Table of maximum zone-centre phonon frequency without LO shift, minimum optical phonon frequency, longitudinal speed of sound and band gap for crystals of space group Imm2

Listed below are the calculated maximum zone-centre phonon frequency without LO shift, minimum optical phonon frequency, longitudinal speed of sound and band gap of 13 crystals of space group Imm2. The calculations were done with PBEsol in the unnamed code.

\begin{tabular}{lrrrr}
\hline
crystal & max. phonon at Γ, no LO shift (cm⁻¹) & min. optical phonon at Γ (cm⁻¹) & longitudinal speed of sound (km/s) & band gap (eV) \\
\hline
ZnSiO3 & 876.62 & 106 & 7.9 & 2.54 \\
SrHf2PbO6 & 797.00 & 39 & 5.5 & 3.39 \\
TiTaNbC3 & 666.79 & 169 & 8.1 & 0.00 \\
TaNbN2 & 594.93 & 196 & 7.7 & 0.39 \\
Be4HgSe4S & 587.83 & 29 & 5.0 & 1.62 \\
In2BSb3 & 534.46 & 32 & 3.9 & 0.00 \\
Al5AsP3N & 509.15 & 79 & 7.5 & 1.18 \\
Mg2Zn2CdS5 & 390.60 & 49 & 5.3 & 2.05 \\
W4Si3Ge5 & 363.45 & 122 & 6.1 & 0.00 \\
Al5Sb3As2 & 347.06 & 56 & 5.0 & 0.89 \\
Al3Sb2As & 341.61 & 63 & 5.0 & 0.96 \\
Mg2Zn2CdSe5 & 330.02 & 39 & 4.2 & 1.36 \\
HfAu7Pt & 146.22 & 64 & 3.3 & 0.00 \\
\hline
\end{tabular}

Looking down the table, one sees that the longitudinal speed of sound mostly follows the maximum zone-centre phonon frequency without LO shift: crystals with a higher maximum zone-centre phonon frequency without LO shift usually have a higher longitudinal speed of sound. Be4HgSe4S is an exception to this trend: its maximum zone-centre phonon frequency without LO shift is higher than that of W4Si3Ge5 (587.83 cm⁻¹ against 363.45 cm⁻¹), yet its longitudinal speed of sound is lower (5.0 km/s against 6.1 km/s). With PBEsol, calculated band gaps tend to be smaller than measured values.